**Calculated density of states near the Fermi level, net spin moment per atom and work function for films with (110) faces that contain nickel**

The numbers in this table are calculated, not measured: density of states near the Fermi level, net spin moment per atom and work function for 18 films with (110) faces that contain nickel, from PBE runs in SIESTA. Structures come from an earlier relaxation with PBEsol.

| crystal | crystal structure | film | DOS within 0.2 eV of the Fermi level (states/eV per atom) | net moment per atom (μB) | work function (eV) |
|---|---|---|---|---|---|
| TiNi2W(110) | P4/mmm | 5.6 Å | 1.103 | 0.14 | 3.556 |
| FeNi(110) | P4/mmm | 3.4 Å | 1.312 | 1.81 | 4.286 |
| Fe3Ni2(110) | C2/m | 3.7 Å | 1.027 | 1.97 | 4.151 |
| NiAg(110) | CsCl type | 4.2 Å | 1.671 | 0.27 | 4.479 |
| Co2NiPd(110) | Pmmm | 8.3 Å | 1.190 | 1.18 | 4.871 |
| CoNiCu(110) | I4mm | 3.5 Å | 1.050 | 0.81 | 4.605 |
| Fe2NiRu(110) | P4/mmm | 8.4 Å | 1.330 | 1.35 | 4.326 |
| MnNi(110) | CsCl type | 10.1 Å | 0.603 | 2.18 | 4.400 |
| Fe2CoNi(110) | P4/mmm | 8.1 Å | 0.726 | 2.00 | 4.559 |
| CoNiPd(110) | I4mm | 7.3 Å | 1.199 | 1.01 | 4.567 |
| CoNiRu2(110) | Pmmm | 8.4 Å | 1.371 | 0.37 | 4.937 |
| CoNiPdPt(110) | P4mm | 7.5 Å | 1.317 | 0.84 | 4.736 |
| Ni(110) | fcc | 7.3 Å | 1.716 | 0.68 | 4.146 |
| Ni2Cu3(110) | I4/mmm | 3.5 Å | 1.185 | 0.21 | 4.734 |
| MnFe2Ni3(110) | Pmmm | 8.1 Å | 0.811 | 1.78 | 4.623 |
| Mn2ZnNi(110) | P4/mmm | 6.1 Å | 0.537 | 2.01 | 4.151 |
| MnCoNiPd(110) | Pmm2 | 6.3 Å | 0.892 | 1.65 | 4.518 |
| InNi6Pd(110) | – | 8 Å, In at the surface | 1.508 | 0.40 | 4.452 |

The net spin moment per atom of MnNi(110) is largest in the table at 2.18 μB, while that of TiNi2W(110) is smallest at 0.14 μB. Roughly speaking, net spin moment per atom runs against density of states near the Fermi level: a higher density of states near the Fermi level mostly goes with a smaller net spin moment per atom.

Not every pair follows it. For Fe2NiRu(110) the density of states near the Fermi level is 1.330 states/eV per atom and for TiNi2W(110) it is 1.103 states/eV per atom, but the net spin moment per atom of Fe2NiRu(110) (1.35 μB) is larger than that of TiNi2W(110) (0.14 μB). Likewise for FeNi(110) and CoNiCu(110): with 1.312 states/eV per atom against 1.050 states/eV per atom, FeNi(110) has the higher density of states near the Fermi level, yet FeNi(110) is the one whose net spin moment per atom is larger (1.81 μB vs. 0.81 μB). The density of states near the Fermi level of FeNi(110) (1.312 states/eV per atom) is almost that of CoNiPdPt(110) (1.317 states/eV per atom), while the net spin moment per atom is 1.81 μB for FeNi(110) and 0.84 μB for CoNiPdPt(110). The 4 crystals that contain manganese have a mean net spin moment per atom of 1.91 μB. For the others the mean is 0.93 μB.